# Crystals that contain yttrium compared by volume per atom, formation energy and band gap

Below are 14 crystals that contain yttrium with their volume per atom, formation energy and band gap, as calculated using VASP with RPBE. Mean atomic masses were derived from the formulas, not obtained from the calculations.

\begin{tabular}{lrrrrr}
\hline
crystal & structure & volume per atom (Å³) & formation energy (eV/atom) & mean atomic mass (u) & band gap (eV) \\
\hline
LuYIr6C4 & P6/mmm & 13.3 & 0.102 & 122 & 0.000 \\
LuYIr6BC3 & P-6m2 & 13.4 & -0.096 & 122 & 0.000 \\
LuYIr6B2C2 & P-6m2 & 13.5 & -0.293 & 122 & 0.000 \\
LuYIr6B3C & P-6m2 & 13.6 & -0.487 & 122 & 0.000 \\
LuYIr6B4 & P6/mmm & 13.7 & -0.675 & 122 & 0.000 \\
YPt5 & P6/mmm & 18.7 & -0.689 & 177 & 0.000 \\
YScAl2N4 & R3m & 11.0 & -1.160 & 30 & 0.436 \\
YScN2 & P4/mmm & 13.5 & -1.574 & 40 & 0.154 \\
YVSi2O8 & I-4m2 & 11.2 & -2.397 & 27 & 0.746 \\
YTaO4 & P-4m2 & 12.0 & -2.853 & 56 & 2.418 \\
LaYTi2O6 & Fm-3m & 12.4 & -2.874 & 42 & 0.000 \\
LaLu2YO6 & P4/mmm & 15.2 & -2.894 & 67 & 2.112 \\
LaYAl2O6 & P4/mmm & 10.9 & -3.044 & 38 & 3.172 \\
LaYAl2O6 & R32 & 11.1 & -3.091 & 38 & 4.571 \\
\hline
\end{tabular}

As a general tendency, a larger volume per atom goes with a higher mean atomic mass in this table. Against the tendency, LaLu2YO6 shows a larger volume per atom than LuYIr6C4 (15.2 Å³ vs. 13.3 Å³), while its mean atomic mass is lower (67 u vs. 122 u). Volume per atom ranges from 10.9 Å³ for LaYAl2O6 (P4/mmm) up to 18.7 Å³ for YPt5. Of the crystals in the table, 3 contain aluminium. Their mean volume per atom is 11.0 Å³, compared with 13.7 Å³ for the remainder.

For band gaps, RPBE usually underestimates the measured values.